This memo reports lattice parameter a and Debye temperature for 12 crystals with the half-Heusler structure. All values come from WC calculations in GPAW 26.7.0.

| crystal | a (Å) | elastic Debye temperature (K) |
|---|---|---|
| ZrCoP | 5.6470 | 492.9 |
| ScPdP | 5.9372 | 349.2 |
| HfInAu | 6.3977 | 255.6 |
| HfNiSn | 6.0469 | 350.3 |
| ZrNiSn | 6.0712 | 393.6 |
| HfNiGe | 5.8036 | 379.4 |
| TiInAu | 6.2570 | 264.4 |
| ScNiP | 5.6222 | 526.5 |
| ScNiBi | 6.1683 | 320.0 |
| ScNiSb | 6.0339 | 409.1 |
| ScPdAs | 6.0653 | 317.3 |
| ZrCoAs | 5.7773 | 443.9 |

A higher Debye temperature usually goes with a smaller lattice parameter a in this set. Compare ZrNiSn and ScPdP. The Debye temperature of ZrNiSn is higher, 393.6 K against 349.2 K, yet its lattice parameter a of 6.0712 Å is larger than the 5.9372 Å of ScPdP. HfNiGe and ScNiSb form another counterexample. ScNiSb carries the higher Debye temperature of the two, 409.1 K to 379.4 K, yet ScNiSb ends up with a larger lattice parameter a, 6.0339 Å versus 5.8036 Å. At 526.5 K, the Debye temperature of ScNiP is the highest in the set. HfInAu has the lowest, 255.6 K. Crystals that contain phosphorus, 3 in all, average 456.2 K in Debye temperature, against 348.2 K for the remainder.